For 11 crystals that contain nitrogen, the density and mean nearest-neighbour distance were computed at the PET-OMAD-S level with UPET 0.3.1. The values are given in the table. The mean atomic mass in the table was obtained directly from the formula and not from the calculations.

| crystal | structure | density (g/cm³) | mean nearest-neighbour distance (Å) | mean atomic mass (u) |
|---|---|---|---|---|
| Sc2AlN3 | Immm | 4.28 | 2.1220 | 26.49 |
| Ga3InN4 | I4/mmm | 7.65 | 2.1094 | 47.50 |
| ScAl5N6 | R3 | 3.32 | 1.9062 | 21.99 |
| TiTaNbN3 | Amm2 | 9.80 | 2.1718 | 60.62 |
| Al3Ga3In2N8 | Pm | 5.46 | 1.9383 | 39.49 |
| KCuMoN2 | P-4m2 | 4.66 | 2.1832 | 45.32 |
| BeSiN2 | Pca2_1 | 3.18 | 1.7083 | 16.28 |
| In4As2PN | Pm | 5.69 | 2.3833 | 81.76 |
| Ca2CdN2 | I4/mmm | 4.37 | 2.1730 | 44.12 |
| Ti2N2O | Cc | 4.54 | 1.8852 | 27.95 |
| Al2B3SbN4 | Cm | 4.27 | 1.6733 | 26.42 |

Among these crystals, the density was highest for TiTaNbN3, with 9.80 g/cm³, and lowest for BeSiN2, with 3.18 g/cm³. A higher density was, as a rule, accompanied by a higher mean atomic mass. Against this tendency, the density of Ga3InN4 (7.65 g/cm³) exceeded that of In4As2PN (5.69 g/cm³), while the mean atomic mass of Ga3InN4, at 47.50 u, was lower than that of In4As2PN, at 81.76 u. Density is the mean atomic mass divided by the volume per atom. For In4As2PN, the volume per atom of 23.875 Å³, against 10.312 Å³ for Ga3InN4, was large enough to make it the less dense crystal even though its atoms were heavier.